The following data cover 12 crystals that contain cobalt. Their density and volume per atom were calculated with PBE, using VASP 6.6.1. Mean atomic masses are taken from the formulae and do not come from the calculations. PBE usually gives volumes slightly larger than measured ones, and so densities slightly too low. The calculations do not indicate whether all the crystals can be prepared, and some have so far existed only on paper.

```
crystal,mean atomic mass (u),density (g/cm³),volume per atom (Å³)
La2MnCoSn2 (P-4m2),104.85,6.9,25.2
LaCoNiGe2 (P4/mmm),80.36,7.6,17.5
CoNiRuGe6 (C2/m),72.72,7.5,16.2
HfCoRh2Ir3As4 (Pm),119.96,12.9,15.5
CoPd3Si4 (Pm),61.32,7.2,14.2
TaCo2Ag (Heusler),101.67,12.3,13.7
Co2RuSi6 (Immm),43.05,5.3,13.6
CdCo2O3 (P3m1),46.38,5.9,13.2
Co3Ni2Si10 (R-3m),38.34,4.9,13.0
CoRu (Cmme),80.00,10.3,12.9
Co2NiSi6 (Immm),38.34,4.9,12.9
LiCo6P4 (P-6m2),44.04,6.5,11.2
```

The values of volume per atom span the interval between LiCo6P4, with 11.2 Å³, and La2MnCoSn2, with 25.2 Å³. On the whole, a higher mean atomic mass goes with a larger volume per atom. One departure from the tendency involves CoRu and Co2RuSi6. Although CoRu has the higher mean atomic mass of the two, at 80.00 u against 43.05 u, its volume per atom of 12.9 Å³ is smaller than the 13.6 Å³ of Co2RuSi6.